Calculated density and volume per atom of crystals of space group Fmmm

This table gives the density and volume per atom of 8 crystals of space group Fmmm. The figures were calculated, using PET-MAD-S 1.6 within UPET 0.3.1. We include the mean atomic mass for comparison, but it is derived from the formula rather than from the calculations.

| crystal | mean atomic mass (u) | density (g/cm³) | volume per atom (Å³) |
|---|---|---|---|
| W4Mo | 166.26 | 17.35 | 15.91 |
| NbW2 | 153.53 | 15.34 | 16.62 |
| TaMo4 | 112.95 | 11.60 | 16.17 |
| ZnCuSn | 82.55 | 7.43 | 18.44 |
| CaPd2Si2 | 61.82 | 5.91 | 17.38 |
| GaInTeSe | 97.78 | 5.65 | 28.73 |
| Ga2TeSe | 86.50 | 5.37 | 26.75 |
| SiGe | 50.36 | 3.69 | 22.64 |

The density and the volume per atom tend to move in opposite directions: a higher density mostly goes with a smaller volume per atom. Compare GaInTeSe with SiGe. The density is 5.65 g/cm³ for GaInTeSe and 3.69 g/cm³ for SiGe, so GaInTeSe has the higher density, but its volume per atom is larger: 28.73 Å³ against 22.64 Å³.

Although GaInTeSe has the larger volume per atom, it is denser than SiGe. The reason lies entirely in the mass: the mean atomic mass is 97.78 u for GaInTeSe against 50.36 u for SiGe, and density is mean atomic mass divided by volume per atom. The largest volume per atom in the table belongs to GaInTeSe, at 28.73 Å³, and the smallest to W4Mo, at 15.91 Å³.